Computed minimum direct gaps for crystals that contain nitrogen

The minimum direct gaps below are computed values. We got them with PBE in GPAW, for 18 crystals that contain nitrogen. The geometries here were relaxed with PBEsol first. These calculations used them as they were. Don't count the mean atomic mass as a result. It comes from the formula alone.

```
crystal,structure,minimum direct gap (eV),mean atomic mass (u)
MgBe2N2,P-3m1,5.1,14.07
AlB3PN3,Cm,1.0,16.55
Al3BN4,C2/m,3.2,18.47
ScGa2B3N6,Cm,2.8,25.07
Sc2GaBN4,P3m1,2.3,28.31
GaAlN2,R3m,2.8,31.18
Li2AgN,P4/mmm,0.8,33.94
ZrSiGeN4,Pm,2.1,35.42
ScGaN2,Pmc2_1,2.6,35.67
SiGe5N8,I-4,2.4,35.95
Y2Sc2AlN5,Cm,0.9,36.47
ScAl2In3N6,P3m1,0.8,43.95
YSc2In2N5,Immm,1.2,47.85
Y2ScInN4,P2/m,0.8,49.20
AlGa2In3N6,P3m1,0.3,49.58
SiGePbN4,Pm,0.5,51.99
NbN,I4_1md,0.7,53.46
Hf3Ge3N8,Pm,1.5,61.82
```

Which crystal has the largest minimum direct gap? That's MgBe2N2, at 5.1 eV. The smallest belongs to AlGa2In3N6, at 0.3 eV. The mean atomic mass and the minimum direct gap mostly pull in opposite directions. The crystals with the higher mean atomic mass tend to have the smaller minimum direct gap. Here's an exception. The mean atomic mass of ScGaN2, 35.67 u, is higher than the 16.55 u of AlB3PN3. Even so, the minimum direct gap of ScGaN2 is larger: 2.6 eV, where AlB3PN3 has 1.0 eV. Average the minimum direct gap over the 4 crystals that contain indium. You get 0.8 eV. Over the rest, 2.0 eV.